## Crystals of space group I4/mmm, calculated elastic constant C13, elastic constant C33, elastic constant C12 and density

Listed are 10 crystals of space group I4/mmm with their elastic constant C13, elastic constant C33, elastic constant C12 and density, all computed at the PET-OMAD-S level in UPET 0.3.1.

```
crystal,C13 (GPa),C33 (GPa),C12 (GPa),density (g/cm³)
Na,7.8,8.70,8.01,1.1
CaC2,15.2,255.55,29.03,2.3
Ba2HfSe4,26.5,96.96,20.01,6.0
In,38.1,40.76,44.74,7.4
Ta2S5,45.7,53.50,81.24,3.7
Ti2Cd,60.6,156.29,36.40,6.5
Ba3Mo2O7,87.3,213.85,92.27,6.9
ZrPd2,115.4,248.65,158.17,10.1
TlPd3,146.2,191.42,109.79,13.5
TiIr3,198.6,491.90,231.31,18.4
```

The density ranges from 1.1 g/cm³ for Na to 18.4 g/cm³ for TiIr3. The density mostly follows the elastic constant C13, being higher in crystals whose elastic constant C13 is higher. Against this, Ti2Cd has a higher elastic constant C13 than In (60.6 GPa against 38.1 GPa) but a lower density (6.5 g/cm³ against 7.4 g/cm³).